Minimum optical phonon frequency and lattice parameter a computed for crystals of space group I422

The following data cover 8 crystals of space group I422. For each crystal they give the minimum optical phonon frequency and lattice parameter a, calculated with SevenNet-0 in SevenNet 0.13.0.

| crystal | min. optical phonon at Γ (cm⁻¹) | a (Å) |
|---|---|---|
| MnAl4Cu | 82 | 5.80 |
| Al4CuIr | 81 | 5.95 |
| In4NiAg | 30 | 6.76 |
| HgPtPb4 | -30 | 7.63 |
| SrCaCo8Sn4 | 47 | 7.83 |
| YIn3Te4 | -47 | 8.00 |
| YAl3Te4 | -79 | 8.09 |
| YGa3Te4 | -49 | 8.10 |

The minimum optical phonon frequency ranges from -79 cm⁻¹ for YAl3Te4 to 82 cm⁻¹ for MnAl4Cu. In most cases, a larger lattice parameter a goes with a lower minimum optical phonon frequency. SrCaCo8Sn4 runs against this tendency when compared with In4NiAg. Its lattice parameter a is larger, with 7.83 Å as opposed to 6.76 Å. Its minimum optical phonon frequency, however, is higher, with 47 cm⁻¹ as opposed to 30 cm⁻¹. In the series YAl3Te4 -79 cm⁻¹, YGa3Te4 -49 cm⁻¹, YIn3Te4 -47 cm⁻¹, one element moves down a group while the rest stays fixed. The minimum optical phonon frequency rises at every step. A negative value in the phonon table marks an imaginary frequency. Its presence means that this form of the structure is not stable.